### Crystals of space group Pm that contain arsenic compared by lattice parameter a and formation energy

The table lists the lattice parameter a and formation energy of 11 crystals of space group Pm that contain arsenic, calculated with MACE-MPA-0+D3(BJ) in MACE. The mean atomic masses are determined by the formulas, not by the calculations.

```json
[
  {"crystal": "GaIn3As4", "a (Å)": 6.9865, "formation energy (eV/atom)": -0.21, "mean atomic mass (u)": 89.2},
  {"crystal": "Cs2AsPH4O8", "a (Å)": 5.0094, "formation energy (eV/atom)": -1.82, "mean atomic mass (u)": 31.5},
  {"crystal": "GaIn5As5P", "a (Å)": 7.3784, "formation energy (eV/atom)": -0.20, "mean atomic mass (u)": 87.5},
  {"crystal": "CsRb3As4O8", "a (Å)": 7.3530, "formation energy (eV/atom)": -1.69, "mean atomic mass (u)": 51.1},
  {"crystal": "GaIn5As2P4", "a (Å)": 7.2418, "formation energy (eV/atom)": -0.20, "mean atomic mass (u)": 76.5},
  {"crystal": "SbAs3Te4Se2", "a (Å)": 6.9607, "formation energy (eV/atom)": -0.09, "mean atomic mass (u)": 101.5},
  {"crystal": "Ga4Sb2AsP", "a (Å)": 6.7812, "formation energy (eV/atom)": -0.22, "mean atomic mass (u)": 78.5},
  {"crystal": "GaIn5As3P3", "a (Å)": 7.2752, "formation energy (eV/atom)": -0.20, "mean atomic mass (u)": 80.1},
  {"crystal": "AlGaIn2Sb3As", "a (Å)": 6.2461, "formation energy (eV/atom)": -0.10, "mean atomic mass (u)": 95.8},
  {"crystal": "GaIn7As2P6", "a (Å)": 7.2443, "formation energy (eV/atom)": -0.20, "mean atomic mass (u)": 75.6},
  {"crystal": "Ga2In2As3P", "a (Å)": 5.8109, "formation energy (eV/atom)": -0.24, "mean atomic mass (u)": 78.1}
]
```

Knowing the formation energy of a crystal in this table does not allow a useful estimate of its lattice parameter a. No crystal in the table exceeds the lattice parameter a of GaIn5As5P, which is 7.3784 Å, and none falls below that of Cs2AsPH4O8, which is 5.0094 Å.